Table of band gap and volume per atom for crystals of two elements

Calculations with r2SCAN+D3(BJ)-ATM in the unnamed plane-wave code yield the band gap and volume per atom for 8 crystals of two elements. These values make up the table.

```
crystal   structure  band gap (eV)  volume per atom (Å³)
ThAs      CsCl type           0.00                 24.03
IrO2           Pa-3           0.00                  9.65
MoN        P6_3/mmc           0.00                  9.93
Cu3Ag    Cu3Au type           0.00                 12.82
Bi2O3          Fdd2           2.30                 17.15
CO2          P6_222           7.11                  8.00
CF4            C2/c          10.46                 12.70
MgCl2          Pnnm           5.87                 21.32
```

In these data, the band gap and the volume per atom appear unrelated.